Table of volume per atom, density and formation energy for crystals that contain magnesium

Below are calculated values of the volume per atom, density and formation energy for 15 crystals that contain magnesium. The method is PET-OMAD-S, and the program is UPET.

| crystal | structure | volume per atom (Å³) | density (g/cm³) | formation energy (eV/atom) |
|---|---|---|---|---|
| Mg2Cd4Se5S | P3m1 | 26.9 | 4.759 | -0.790 |
| MgHg4Te5 | I-4m2 | 34.4 | 7.076 | -0.267 |
| LuMgAgB6 | Amm2 | 10.1 | 6.801 | -0.076 |
| Mg2CdSe2S | Cmc2_1 | 25.6 | 3.799 | -1.043 |
| Mg2PbSe2S | Cmc2_1 | 28.0 | 4.410 | -0.944 |
| CsMgCl3 | P6_3/mmc | 27.6 | 3.171 | -2.028 |
| MgHgSe2 | P6_3mc | 27.5 | 5.788 | -0.696 |
| MgSe | zinc blende | 26.2 | 3.279 | -1.213 |
| Mg3CdSe2S2 | P3m1 | 24.8 | 3.410 | -1.137 |
| MgBe2PN | C2/m | 10.7 | 2.697 | -0.592 |
| MgZn5Te3S3 | P31m | 24.1 | 4.758 | -0.591 |
| Li3MgTl4 | P-4m2 | 22.6 | 7.931 | -0.134 |
| Mg2C | antifluorite | 13.3 | 2.517 | 0.241 |
| Mg2Zn4Se5S | P3m1 | 23.0 | 4.434 | -0.856 |
| CaMg3C8 | Immm | 13.7 | 2.110 | 0.419 |

The density is highest for Li3MgTl4, with 7.931 g/cm³. It is lowest for CaMg3C8, with 2.110 g/cm³. The density does not follow the volume per atom in any clear way in this table.

Density is the mean atomic mass divided by the volume per atom. With mass in u and volume in Å³, the quotient is multiplied by 1.6605 to give g/cm³. The volume per atom is almost equal for Li3MgTl4 (22.6 Å³) and Mg2Zn4Se5S (23.0 Å³). The density, however, is 7.931 g/cm³ for Li3MgTl4 and 4.434 g/cm³ for Mg2Zn4Se5S.